Calculated elastic constant C13, density and shear modulus, crystals of space group P3m1

Runs in MACE with MACE-MPA-0 gave the elastic constant C13, density and shear modulus of the 12 crystals of space group P3m1 listed in the table.

```
crystal	C13 (GPa)	density (g/cm³)	shear modulus (GPa)
PtSnPbC	44	10.285	16.69
SiGe3Sn2	38	5.062	22.78
In2Co3Cu3Ag3Pd	63	8.503	28.11
CoNiPdSi6	143	5.104	43.34
TaCrWP3	147	10.055	105.49
ZnCd2HgO4	78	7.123	17.45
Nb4MoCN4	231	8.169	135.25
MgSnN2	68	4.895	53.38
Hg6SeS5	31	7.191	14.38
HfTa3P2C2	175	12.125	96.61
EuZn2SeC	56	6.933	35.52
HfTa2NbCo6Ge2	124	11.713	86.58
```

Crystals with a higher shear modulus mostly had a higher elastic constant C13 as well. Against this tendency, the elastic constant C13 of EuZn2SeC (56 GPa) was lower than that of ZnCd2HgO4 (78 GPa), even though EuZn2SeC had the higher shear modulus (35.52 GPa against 17.45 GPa).